# Crystals of three elements: calculated minimum optical phonon frequency, shear modulus, transverse speed of sound and elastic constant C11

The table that follows reports the minimum optical phonon frequency, shear modulus, transverse speed of sound and elastic constant C11 of 9 crystals of three elements, each calculated with PBEsol+D3 in SIESTA 5.4.2.

```
crystal                   min. optical phonon at Γ (cm⁻¹)  shear modulus (GPa)  transverse speed of sound (km/s)  C11 (GPa)
Cd4TeSe3 (P-43m)                                     29.9                 13.7                               1.5      67.80
Zn4TeSe3 (P-43m)                                     47.8                 22.4                               2.0      87.07
KPbF3 (cubic perovskite)                           -137.0                 13.0                               1.7     121.11
MgGeN2 (R-3m)                                       221.3                159.2                               5.4     449.87
CuSbN2 (I-42d)                                       63.5                 35.2                               2.3     156.68
SrMgSe2 (R-3m)                                      121.8                 33.2                               2.7      95.73
Rb3BrCl2 (P-3m1)                                     49.9                  7.3                               1.5      24.23
Mg4TeSe3 (P-43m)                                     68.0                 14.3                               2.0      60.35
Ag2SiF6 (Fm-3m)                                     -62.4                 18.0                               1.8      74.45
```

Crystals with a higher transverse speed of sound tend to have a higher minimum optical phonon frequency as well. The trend does not hold for Ag2SiF6 and Rb3BrCl2. Although the transverse speed of sound of Ag2SiF6, 1.8 km/s, is higher than that of Rb3BrCl2, 1.5 km/s, its minimum optical phonon frequency is lower, at -62.4 cm⁻¹ against 49.9 cm⁻¹. For the 3 crystals that contain magnesium, the mean minimum optical phonon frequency comes to 137.0 cm⁻¹, against -1.4 cm⁻¹ for all others. In the phonon table, negative frequencies stand for imaginary modes, which indicate that the structure is not stable in this form.